## Point defects in crystals that contain oxygen compared by maximum gap near the Fermi level, distance to the site's neighbours and change in volume per atom

The table lists 16 point defects in crystals that contain oxygen with their maximum gap near the Fermi level, distance to the site's neighbours and change in volume per atom. All values come from LDA calculations run in VASP.

| crystal | crystal structure | defect | max. gap near the Fermi level (eV) | mean distance to neighbours (Å) | change in volume (%) |
|---|---|---|---|---|---|
| Ba3W2O9 | R-3c | Pb-doped, cell of 28 atoms | 3.31 | 2.888 | -0.4 |
| SnPbBi2O6 | R3 | Ge-doped, cell of 40 atoms | 2.11 | 1.922 | -0.3 |
| Hf2SiSnO8 | I-4m2 | Zr-doped, cell of 48 atoms | 3.70 | 1.915 | 0.2 |
| SbPO5 | C2/c | N-doped, cell of 28 atoms | 1.89 | 1.622 | 0.7 |
| SiGeSn2O8 | C2/m | In-doped, cell of 36 atoms | 1.76 | 2.097 | 0.9 |
| AlCuO2 | R-3m | Zn-doped, cell of 28 atoms | 1.18 | 1.964 | 1.0 |
| ZrHfTi2O8 | Pm | 6.25% N | 1.82 | 2.049 | 1.1 |
| HfTi3O8 | P2/m | 12.5% N | 0.98 | 2.062 | 1.6 |
| HfTiO4 | P-42_1m | Nb-doped, cell of 24 atoms | 2.54 | 1.988 | 1.8 |
| TiO2 | I4/mmm | 4.17% Cl | 1.38 | 2.257 | 2.3 |
| Mg2ZnO3 | P3m1 | In-doped, cell of 36 atoms | 1.25 | 2.104 | 2.5 |
| SiO2 | I-42d | Ga-doped, +1% biaxial strain in the (001) plane, cell of 24 atoms | 5.26 | 1.795 | 3.1 |
| MgZnO2 | P3m1 | Sb-doped, cell of 36 atoms | 1.40 | 2.190 | 3.6 |
| Si2N2O | Cmc2_1 | Cl-doped, cell of 30 atoms | 3.88 | 2.205 | 3.7 |
| HfGeO4 | Cmmm | In-doped, cell of 24 atoms | 2.21 | 2.140 | 4.1 |
| SiGeO4 | Cmmm | In-doped, cell of 24 atoms | 3.11 | 2.043 | 5.3 |

In the table, Ga-doped SiO2 has the largest maximum gap near the Fermi level. That value is 5.26 eV. At the other end sits HfTi3O8 with 12.5% N, with 0.98 eV. For these crystals, the distance to the site's neighbours and the maximum gap near the Fermi level show no clear link. Take HfTi3O8 with 12.5% N and In-doped SiGeO4. The distance to the site's neighbours barely differs, 2.062 Å versus 2.043 Å. The maximum gap near the Fermi level does differ, 0.98 eV versus 3.11 eV. Look at the 5 crystals that contain silicon. On average their maximum gap near the Fermi level is 3.54 eV. For the rest it is 1.82 eV.